Below are 10 crystals that contain calcium. Their Grüneisen parameter and shear modulus come from PET-OMAD-S calculations carried out in UPET.

```
crystal,Grüneisen parameter at 300 K,shear modulus (GPa)
CaSi2 (P4_332),1.3,13.1
CaAuAs (half-Heusler),2.8,15.8
Ca3Tl2Cd (P-3m1),1.6,21.4
CaGa (Cmcm),1.6,25.3
CaPb3S4 (Pm-3m),1.9,28.1
CaMg7Ge4 (P-43m),1.4,32.3
Sr3CaF8 (Pm-3m),1.8,37.0
SrCaF4 (P4/mmm),1.8,38.4
CaCd3O4 (Pm-3m),1.7,57.3
SrCaO2 (P4/mmm),1.7,64.4
```

Sorting the crystals by Grüneisen parameter gives no clear pattern in their shear modulus. The largest Grüneisen parameter belongs to CaAuAs, at 2.8. The smallest belongs to CaSi2, at 1.3.